Using UPET and PET-OMat-S, we calculated the surface energy and mean nearest-neighbour distance of 9 films with (110) faces that contain aluminium, and the table that follows lists them for each crystal.

| crystal | crystal structure | film | surface energy (J/m²) | mean nearest-neighbour distance (Å) |
|---|---|---|---|---|
| NbMn2Al(110) | Heusler | 6.4 Å | 2.118 | 2.566 |
| Al4Co2NiPt(110) | P4/mmm | 6.0 Å | 1.728 | 2.477 |
| MnAl(110) | P4/mmm | 3.9 Å | 1.792 | 2.607 |
| AlNi(110) | CsCl type | 22.5 Å | 1.567 | 2.481 |
| Al3CoPtIr(110) | P4mm | 6.1 Å | 1.685 | 2.533 |
| HfAl(110) | Cmcm | 9.3 Å | 1.937 | 2.740 |
| MnAl2Cu(110) | P4/mmm | 6.0 Å | 1.499 | 2.570 |
| Al2NiRu(110) | P4/mmm | 6.4 Å | 1.886 | 2.512 |
| Li2AlPd(110) | F-43m | 6.5 Å | 0.898 | 2.566 |

As for the surface energy, the two ends of the range are marked by NbMn2Al(110) with 2.118 J/m² and by Li2AlPd(110) with 0.898 J/m². If you compare the surface energy with the mean nearest-neighbour distance, you will not find a consistent pattern in this table.